Calculated mean nearest-neighbour distance and band gap of crystals that contain lanthanum

The table lists 10 crystals that contain lanthanum with their mean nearest-neighbour distance and band gap, calculated with r2SCAN+rVV10 in VASP.

| crystal | structure | mean nearest-neighbour distance (Å) | band gap (eV) |
|---|---|---|---|
| LaLuAl2O6 | P4/mmm | 1.996 | 3.7 |
| LaAu | CsCl type | 3.249 | 0.0 |
| LaYAl2O6 | Imm2 | 1.979 | 4.6 |
| LaAlO3 | Imma | 2.016 | 4.2 |
| LaOF | R-3m | 2.461 | 4.6 |
| LaInN2 | P4/mmm | 2.484 | 0.0 |
| LaBi | rock salt | 3.318 | 0.0 |
| La3LuS4 | Pm-3m | 2.878 | 0.0 |
| LaScO3 | P3m1 | 2.193 | 4.0 |
| La3AlC | Pm-3m | 2.816 | 0.0 |

- A larger band gap tends to go with a smaller mean nearest-neighbour distance, though not in every case.
- LaOF and LaLuAl2O6 run against this. LaOF has the larger band gap (4.6 eV against 3.7 eV), but its mean nearest-neighbour distance, 2.461 Å, is larger than the 1.996 Å of LaLuAl2O6.
- Of all entries, the mean nearest-neighbour distance is largest for LaBi, at 3.318 Å, and smallest for LaYAl2O6, at 1.979 Å.